The values in the table are computed ones: the mean nearest-neighbour distance and density of 12 crystals that contain calcium, from PET-OMat-S runs in UPET. The mean atomic mass in the table is not a result of the calculations but follows directly from the formula.

| crystal | mean nearest-neighbour distance (Å) | mean atomic mass (u) | density (g/cm³) |
|---|---|---|---|
| CaCd2Sb2 (P-3m1) | 2.990 | 102 | 5.721 |
| Ca2CdGe (Fmmm) | 3.150 | 66 | 4.270 |
| CaSe (rock salt) | 2.984 | 60 | 3.720 |
| CaCu4As2 (R-3m) | 2.537 | 63 | 6.504 |
| Ca2SeS (P-6m2) | 2.845 | 48 | 2.611 |
| CaMgScGe2 (Cmmm) | 2.757 | 51 | 3.905 |
| CaV2O6 (C2/m) | 1.807 | 26 | 2.765 |
| Ca2LiMg (Heusler) | 3.443 | 28 | 1.472 |
| Ca2Sb (I4/mmm) | 3.222 | 67 | 3.491 |
| Ca2Mg2As2IBr (Pmm2) | 2.733 | 61 | 2.845 |
| Ca3SiSe (P3m1) | 2.968 | 45 | 2.599 |
| Ca3Ag (Cu3Au type) | 3.589 | 57 | 2.896 |

For this set of crystals there is no obvious connection between the mean nearest-neighbour distance and the mean atomic mass. The mean nearest-neighbour distance of CaCd2Sb2 (2.990 Å) is very close to that of Ca3SiSe (2.968 Å), while the mean atomic mass is clearly different: 102 u for CaCd2Sb2 and 45 u for Ca3SiSe.